# Table of maximum atomic spin moments for crystals of three elements

For 16 crystals of three elements the calculated maximum atomic spin moments are given below. The calculations used WC and were run in GPAW. The structures used here come from earlier relaxations with r2SCAN. The mean atomic mass needs no calculation, since it follows from the formula of each crystal.

```
crystal           structure  mean atomic mass (u)  max. spin moment of an atom (μB)
Cu3Si4O12              Im-3                  26.1                               0.2
TiVO3      cubic perovskite                  29.4                               2.6
LiCu2F4              spinel                  30.0                               0.4
V2AlB2                 Cmmm                  30.1                               0.3
KNiF3      cubic perovskite                  31.0                               1.6
Mn2AlB2                Cmmm                  31.7                               0.3
K2CuCl4              P4/mmm                  40.5                               0.5
Cu3Sn4O12              Im-3                  45.1                               0.2
NbAlCo2             Heusler                  59.4                               1.0
Ni2PbO3                Cmmm                  62.1                               0.3
BiFeO3                  R3c                  62.6                               3.6
Mg2FeBr6              Fm-3m                  64.9                               3.4
Cs2MnS2                Ibam                  77.0                               4.1
MnRhAs                P-62m                  77.6                               3.3
Cs2MnSe2               Ibam                  95.7                               4.1
Fe3Pd3Pt2             P-4m2                 109.6                               3.0
```

Although Ni2PbO3 and BiFeO3 share nearly the same mean atomic mass (62.1 u, 62.6 u), they differ clearly in maximum atomic spin moment (0.3 μB, 3.6 μB). Crystals with a higher mean atomic mass tend to have a larger maximum atomic spin moment as well, though not in every case. Cu3Sn4O12 and TiVO3 go against this tendency. Cu3Sn4O12 has the higher mean atomic mass (45.1 u against 29.4 u), yet its maximum atomic spin moment is smaller (0.2 μB against 2.6 μB). For the 4 entries that contain copper, the mean maximum atomic spin moment is 0.3 μB. The remaining entries give 2.3 μB.